# Calculated Young's modulus, transverse speed of sound and mean nearest-neighbour distance of crystals of three elements

The table lists the Young's modulus, transverse speed of sound and mean nearest-neighbour distance of 13 crystals of three elements. All values were calculated with PBEsol in VASP.

| crystal | Young's modulus (GPa) | transverse speed of sound (km/s) | mean nearest-neighbour distance (Å) |
|---|---|---|---|
| Al3GaH12 (R-3m) | 70.03 | 4.587 | 1.725 |
| Zn2GeO4 (I-42d) | 101.59 | 2.675 | 1.823 |
| Si3SnC2 (P321) | 225.64 | 4.607 | 1.910 |
| HfTi3C4 (Pm-3m) | 449.14 | 5.048 | 2.194 |
| ScIn2N3 (Immm) | 266.17 | 3.820 | 2.272 |
| CoPtSi2 (Pmc2_1) | 259.19 | 3.191 | 2.290 |
| Ca3ZnO4 (Cmmm) | 148.35 | 3.724 | 2.295 |
| AlIn2P3 (P3m1) | 92.19 | 2.958 | 2.450 |
| Na8S3O (Pm-3m) | 43.58 | 2.939 | 2.624 |
| ZnAl2Te4 (P-42m) | 54.83 | 2.083 | 2.641 |
| Ta2WMo (Immm) | 230.51 | 2.296 | 2.746 |
| BaSr3Cl8 (Pm-3m) | 37.53 | 2.062 | 3.017 |
| Cs3RbI4 (Pm-3m) | 12.14 | 1.108 | 3.787 |

No crystal in the table has a transverse speed of sound above that of HfTi3C4, which is 5.048 km/s. None has a transverse speed of sound below that of Cs3RbI4, which is 1.108 km/s. Where the transverse speed of sound is higher, the mean nearest-neighbour distance is usually smaller. Ca3ZnO4 and Zn2GeO4 form an exception. Ca3ZnO4 has the higher transverse speed of sound of the two, with 3.724 km/s against 2.675 km/s. Its mean nearest-neighbour distance, however, is larger, with 2.295 Å against 1.823 Å.